Films with (110) faces: density of states near the Fermi level and work function

We look at 13 films with (110) faces. The table gives their density of states near the Fermi level and work function. The values were calculated in VASP 6.6.1 with PW91. The structures used here come from an earlier relaxation with PBEsol.

```
crystal       crystal structure                    film  DOS within 0.2 eV of the Fermi level (states/eV per atom)  work function (eV)
Ni2SiGe(110)               Pmm2                   9.0 Å                                                       0.29                 4.7
TiCuRu2(110)             P4/mmm                   8.7 Å                                                       1.14                 4.5
Al2CoIr(110)                  –  8 Å, Al at the surface                                                       0.61                 5.0
Nb2GaRh(110)               Pmmm                   9.3 Å                                                       0.70                 4.7
ScAg(110)             CsCl type                  12.0 Å                                                       1.01                 3.6
HfTiC2(110)              P4/mmm                   8.9 Å                                                       0.17                 4.1
GaFe3(110)                Fm-3m                   8.0 Å                                                       0.92                 4.7
TiMnGa2(110)               Pmmm                   8.8 Å                                                       0.90                 4.4
ZrHfN2(110)              P4/mmm                  11.3 Å                                                       0.32                 2.3
TiNbGe4(110)               F222                   8.6 Å                                                       0.68                 4.1
CoSi2(110)             fluorite                   3.8 Å                                                       0.63                 4.8
BaGe2(110)             I4_1/amd                   8.3 Å                                                       0.43                 3.2
V2ZnAl(110)              P4/mmm                   9.1 Å                                                       0.81                 4.1
```

In this table, knowing the work function does not tell us much about the density of states near the Fermi level. Of all the crystals, Al2CoIr(110) has the largest work function. It is 5.0 eV. At the other end stands ZrHfN2(110), with 2.3 eV.